The table lists band gap, formation energy and effective hole mass for 13 crystals that contain sodium, calculated with PBEsol in VASP 6.6.1.

```
crystal	structure	band gap (eV)	formation energy (eV/atom)	hole mass (mₑ)
Na4IBr3O12	R3	4.13	-0.79	4.221
Na3AlSeC	Ima2	0.51	-0.15	1.637
NaTiSnBiO6	R3	2.28	-2.07	1.477
NaScSn2O6	P4/mmm	1.50	-1.89	1.473
CsNa3Se6	Cm	0.75	-0.68	1.363
Na5InSe2S2	P2_1	1.69	-0.99	0.553
Na3LuY2S6	C2/m	2.12	-1.88	0.521
NaInSe2	I-42d	1.39	-0.77	0.469
KNa4CuSb2	R-3m	0.61	-0.33	0.380
NaAl2AgTe4	I-4	1.44	-0.43	0.361
Na2LiSb	P6_3mc	0.72	-0.44	0.254
Ba3Na3BiP2	P-6	0.45	-0.76	0.204
NaInICl	P4/mmm	0.81	-1.06	0.143
```

The band gap ranges from 0.45 eV for Ba3Na3BiP2 to 4.13 eV for Na4IBr3O12. Sorting by band gap roughly reverses the order by formation energy, with lower formation energies mostly among crystals of larger band gap. An exception: Na4IBr3O12 has a larger band gap than NaScSn2O6 (4.13 eV against 1.50 eV), yet its formation energy is higher (-0.79 eV/atom against -1.89 eV/atom). Crystals that contain oxygen (3 in the table) average 2.64 eV in band gap, while the others average 1.05 eV.